## Net spin moment per atom and band gap of crystals that contain oxygen

Below are net spin moment per atom and band gap for 9 crystals that contain oxygen. The values come from r2SCAN calculations run in the unnamed plane-wave code. Mean atomic mass is a property of the formula, not a result of these runs.

| crystal | net moment per atom (μB) | mean atomic mass (u) | band gap (eV) |
|---|---|---|---|
| NiCO3 (R-3c) | 0.000 | 24 | 3.05 |
| NaV2O5 (Pmmn) | 0.125 | 26 | 0.54 |
| CuWO4 (P2/c) | 0.167 | 52 | 0.55 |
| Cu2GeSnO6 (R3) | 0.200 | 41 | 0.00 |
| VCrO3 (R3c) | 0.200 | 30 | 0.00 |
| Ba2SrRuO6 (R-3) | 0.200 | 56 | 0.00 |
| HfV3O8 (Immm) | 0.250 | 38 | 0.00 |
| Ta2FeRuPb4O12 (I4/mmm) | 0.300 | 77 | 0.00 |
| YVO3 (cubic perovskite) | 0.399 | 38 | 0.00 |

Mostly, the net spin moment per atom is smaller in crystals whose band gap is larger. CuWO4 and NaV2O5 go against this. CuWO4 has the larger band gap (0.55 eV against 0.54 eV), yet its net spin moment per atom is larger: 0.167 μB against 0.125 μB. The net spin moment per atom ranges from 0.000 μB for NiCO3 to 0.399 μB for YVO3.